Each row holds one of 7 crystals of space group P2/m, with its formation energy and maximum atomic spin moment as calculated by PBE in SIESTA.

```
crystal	formation energy (eV/atom)	max. spin moment of an atom (μB)
FeNiPtIr	-0.066	2.96
Co2Cu	0.144	1.69
FeRuSb4	-0.021	1.17
Cr2CuS4	-0.573	2.83
Hf2TiNbO8	-3.166	0.30
Hf2TiVO8	-3.105	1.00
Hf2TiTaO8	-3.203	0.49
```

- FeNiPtIr has the largest maximum atomic spin moment in the table, at 2.96 μB, and Hf2TiNbO8 has the smallest, at 0.30 μB.
- The data show a tendency for the formation energy to follow the maximum atomic spin moment, so crystals with a larger maximum atomic spin moment mostly show a higher formation energy.
- FeNiPtIr and Co2Cu run against this tendency: FeNiPtIr has the larger maximum atomic spin moment (2.96 μB against 1.69 μB), yet its formation energy is lower (−0.066 eV/atom against 0.144 eV/atom).
- One more exception comes from Cr2CuS4 and FeRuSb4. Although Cr2CuS4 has the larger maximum atomic spin moment, 2.83 μB compared with 1.17 μB, its formation energy of −0.573 eV/atom is lower than the −0.021 eV/atom of FeRuSb4.
- The series Hf2TiVO8 1.00 μB, Hf2TiNbO8 0.30 μB, Hf2TiTaO8 0.49 μB replaces one element by the next one down its group, and the maximum atomic spin moment changes direction along the way.
- For the 3 crystals that contain oxygen, the maximum atomic spin moment averages 0.60 μB, compared with 2.16 μB for the rest.